Crystals that contain lithium and their net spin moment per atom and mean nearest-neighbour distance

The table lists 11 crystals that contain lithium. For each, it gives the net spin moment per atom and mean nearest-neighbour distance. All values were calculated with PBEsol in VASP 6.6.1.

```
crystal                net moment per atom (μB)  mean nearest-neighbour distance (Å)
LiTbSn (half-Heusler)                     1.985                                 2.83
Li2MnAlO4 (Pmn2_1)                        0.500                                 1.83
Li7Mn4IrO12 (C2)                          0.582                                 1.96
Li4VO4 (I-4)                              0.111                                 1.82
LiCo2O4 (spinel)                          0.143                                 1.88
Li3VCo2O6 (C2/m)                          0.167                                 1.96
LiMn (CsCl type)                          1.814                                 2.62
Li2Ce (cubic Laves)                       0.615                                 3.04
LiGdO2 (I4_1/amd)                         1.750                                 2.25
Li4TaCo3O8 (R-3m)                         0.624                                 2.03
Li6FePb2 (P-62m)                          0.270                                 2.82
```

- The net spin moment per atom and the mean nearest-neighbour distance tend to rise together. A larger net spin moment per atom usually comes with a larger mean nearest-neighbour distance. Some crystals may not follow.
- An exception is LiMn compared with Li2Ce. Its net spin moment per atom is larger: 1.814 μB versus 0.615 μB. Its mean nearest-neighbour distance is smaller: 2.62 Å versus 3.04 Å.
- The top value of the mean nearest-neighbour distance belongs to Li2Ce: 3.04 Å. The bottom value belongs to Li4VO4: 1.82 Å.